# Exercise: distance to the site's neighbours and substitution energy of zinc-doped crystals that contain arsenic

We consider 12 zinc-doped crystals that contain arsenic. For each of them, distance to the site's neighbours and substitution energy were calculated with PET-OMAD-S, using UPET.

```
crystal     crystal structure                                                               defect  mean distance to neighbours (Å)  substitution energy (eV)
AlBAs2                    R3m                                           Zn-doped, cell of 28 atoms                           2.4475                      -1.1
Al3GaBiAs3                R3m                                           Zn-doped, cell of 32 atoms                           2.4541                       0.2
Ga3Sb2As                 P3m1                                           Zn-doped, cell of 24 atoms                           2.5319                       0.3
GaIn2SbAs2               P3m1                                           Zn-doped, cell of 24 atoms                           2.5154                       0.3
In3SbAs2                   Cm                                           Zn-doped, cell of 24 atoms                           2.5398                       0.3
AlIn2Sb2As               Imm2  Zn-doped, −4.5% biaxial strain in the (001) plane, cell of 30 atoms                           2.5463                       0.4
GaAs              zinc blende                                           Zn-doped, cell of 32 atoms                           2.4302                       0.5
GaPd5As                P4/mmm                                           Zn-doped, cell of 28 atoms                           2.7562                       0.6
GaAlAs2                   R3m                                           Zn-doped, cell of 28 atoms                           2.4408                       0.6
Al3SbAs2                 Imm2                                           Zn-doped, cell of 30 atoms                           2.4947                       0.7
Al3GaInAs5                R3m                                           Zn-doped, cell of 40 atoms                           2.4524                       0.8
Ti4As3                  I-43d                                           Zn-doped, cell of 28 atoms                           2.6706                       1.7
```

Sorting by the distance to the site's neighbours does not put the substitution energy in any clear order. The two quantities appear unrelated here. We now average the distance to the site's neighbours over two groups. For the 6 crystals that contain aluminium, the mean is 2.4726 Å. For all others it is 2.5740 Å. We consider neutral defects only. Each energy assumes that atoms are exchanged with the pure elements.